# Comparing volume per atom, maximum zone-centre phonon frequency without LO shift, bulk modulus and lattice parameter c across crystals of space group Pmn2_1 that contain nitrogen

In this section we compare 10 crystals of space group Pmn2_1 that contain nitrogen. With PBEsol in VASP, we calculate their volume per atom, maximum zone-centre phonon frequency without LO shift, bulk modulus and lattice parameter c, which the table lists.

<table>
<tr><th>crystal</th><th>volume per atom (Å³)</th><th>max. phonon at Γ, no LO shift (cm⁻¹)</th><th>bulk modulus (GPa)</th><th>c (Å)</th></tr>
<tr><td>GaBSbN</td><td>14.655</td><td>907.88</td><td>114.9</td><td>5.700</td></tr>
<tr><td>Ga2PN</td><td>15.273</td><td>565.50</td><td>115.9</td><td>5.699</td></tr>
<tr><td>Al2PN</td><td>14.568</td><td>620.75</td><td>119.3</td><td>5.500</td></tr>
<tr><td>ScInN2</td><td>14.829</td><td>618.26</td><td>141.2</td><td>4.915</td></tr>
<tr><td>ZrTiN</td><td>13.898</td><td>587.48</td><td>197.1</td><td>5.137</td></tr>
<tr><td>SiCN2</td><td>8.941</td><td>1160.06</td><td>203.4</td><td>6.152</td></tr>
<tr><td>HfTiN</td><td>13.550</td><td>603.12</td><td>205.8</td><td>5.072</td></tr>
<tr><td>B2PN</td><td>8.551</td><td>996.31</td><td>228.3</td><td>4.717</td></tr>
<tr><td>RuAsN</td><td>12.305</td><td>617.38</td><td>239.6</td><td>4.689</td></tr>
<tr><td>TiWN</td><td>11.844</td><td>631.94</td><td>288.4</td><td>4.681</td></tr>
</table>

As a rule, the table shows a lower bulk modulus for crystals whose volume per atom is larger. Compared with SiCN2, RuAsN goes against the trend. It has a larger volume per atom, 12.305 Å³ instead of 8.941 Å³, and still its bulk modulus of 239.6 GPa is higher than the 203.4 GPa of SiCN2. The largest volume per atom we find is that of Ga2PN, 15.273 Å³, and the smallest volume per atom is that of B2PN, 8.551 Å³. Here only one element changes, each time to the one below it in the same group, and the volume per atom grows every time (B2PN 8.551 Å³, Al2PN 14.568 Å³, Ga2PN 15.273 Å³).